Computed minimum direct gap and electron affinity for films with (111) faces

We report here the minimum direct gap and electron affinity of 10 films with (111) faces, as calculated at the PBE level in VASP.

| crystal | crystal structure | film | minimum direct gap (eV) | electron affinity (eV) |
|---|---|---|---|---|
| C(111) | diamond | 14.4 Å, H-capped | 2.7 | 0.81 |
| BaF2(111) | fluorite | 10.9 Å | 6.1 | 1.18 |
| SrF2(111) | fluorite | 16.9 Å | 6.4 | 1.34 |
| CaF2(111) | fluorite | 9.6 Å | 6.8 | 1.45 |
| Ca2ClF3(111) | – | 13 Å, Cl at the surface | 5.5 | 3.04 |
| Cs2TeCl6(111) | Fm-3m | 18.7 Å | 2.9 | 3.36 |
| Rb2TeCl6(111) | Fm-3m | 18.3 Å | 2.8 | 3.52 |
| CeO2(111) | fluorite | 6.3 Å | 1.8 | 4.47 |
| K2PtCl6(111) | Fm-3m | 5.8 Å | 2.1 | 4.58 |
| Ag2O(111) | Pn-3m | 5.6 Å | 0.7 | 4.72 |

Values of the minimum direct gap range from 0.7 eV for Ag2O(111) to 6.8 eV for CaF2(111). Crystals with a larger minimum direct gap generally have a smaller electron affinity. The comparison of CaF2(111) with C(111) runs counter to this trend. Although CaF2(111) has the larger minimum direct gap of the two (6.8 eV against 2.7 eV), its electron affinity is larger (1.45 eV against 0.81 eV). Of the crystals in the table, 4 contain fluorine. Their mean minimum direct gap is 6.2 eV, whereas the remaining crystals average 2.2 eV.